### Computed effective hole mass and mean nearest-neighbour distance for a set of crystals that contain sodium

The table lists the effective hole mass and mean nearest-neighbour distance of 11 crystals that contain sodium, which I calculated with PBEsol in Quantum ESPRESSO. I cannot tell from calculations of this kind whether all of these crystals can be made, and some exist only on paper.

| crystal | hole mass (mₑ) | mean nearest-neighbour distance (Å) |
|---|---|---|
| Na6SbAsO8 (P23) | 3.98 | 2.0053 |
| NaP2HO6 (R32) | 2.24 | 1.7198 |
| NaScSe2O6 (Pnma) | 1.80 | 1.8225 |
| NaSbN2 (R-3m) | 1.74 | 2.2530 |
| NaLiS2 (P-3m1) | 1.45 | 2.4466 |
| NaAsCO (R3m) | 1.44 | 1.7671 |
| NaHfCuN2 (P-4m2) | 1.43 | 2.1987 |
| Na3AgS2 (Ibam) | 1.25 | 2.5601 |
| Na2O (Pn-3m) | 0.81 | 2.1698 |
| NaTaS3 (R3c) | 0.80 | 2.4084 |
| NaSrP (P4/nmm) | 0.18 | 2.7951 |

NaSrP has the largest mean nearest-neighbour distance in the table (2.7951 Å), and NaP2HO6 has the smallest mean nearest-neighbour distance (1.7198 Å). Most crystals with a larger effective hole mass have a smaller mean nearest-neighbour distance. One exception is NaLiS2: its effective hole mass is larger than that of Na2O (1.45 mₑ against 0.81 mₑ), yet its mean nearest-neighbour distance is larger (2.4466 Å against 2.1698 Å). NaAsCO and NaHfCuN2 have nearly the same effective hole mass (1.44 mₑ and 1.43 mₑ) but clearly different mean nearest-neighbour distances (1.7671 Å and 2.1987 Å).